# Table of density of states near the Fermi level and maximum atomic spin moment for point defects in crystals that contain nickel

I calculated the density of states near the Fermi level and maximum atomic spin moment of 8 point defects in crystals that contain nickel with HSE06, using the unnamed plane-wave code, and collected the results in the following table.

| crystal | crystal structure | defect | DOS within 0.4 eV of the Fermi level (states/eV per atom) | max. spin moment of an atom (μB) |
|---|---|---|---|---|
| NiSi2 | fluorite | Mn-doped, cell of 24 atoms | 0.17 | 4.06 |
| MnNi3 | Cu3Au type | Fe-doped, cell of 32 atoms | 0.31 | 3.96 |
| FeNi3 | Cu3Au type | Re-doped, cell of 32 atoms | 0.22 | 3.58 |
| AlNi3 | Cu3Au type | Fe-doped, cell of 32 atoms | 0.25 | 3.11 |
| Ni2Ge | P6_3/mmc | Fe-doped, cell of 36 atoms | 0.38 | 2.71 |
| ZrNi2Si2 | I4/mmm | Co-doped, cell of 25 atoms | 0.36 | 1.58 |
| Ni | fcc | 3.7% W | 0.40 | 0.95 |
| InNi3 | Cu3Au type | Al-doped, cell of 32 atoms | 0.32 | 0.60 |

At the top end, the density of states near the Fermi level of Ni with 3.7% W was 0.40 states/eV per atom. At the bottom end was Mn-doped NiSi2, with a density of states near the Fermi level of 0.17 states/eV per atom. When the crystals were compared, those with a higher density of states near the Fermi level mostly had a smaller maximum atomic spin moment. This did not hold for Fe-doped Ni2Ge and Al-doped InNi3. The density of states near the Fermi level of Fe-doped Ni2Ge was higher, 0.38 states/eV per atom against 0.32 states/eV per atom, yet its maximum atomic spin moment was larger, 2.71 μB against 0.60 μB.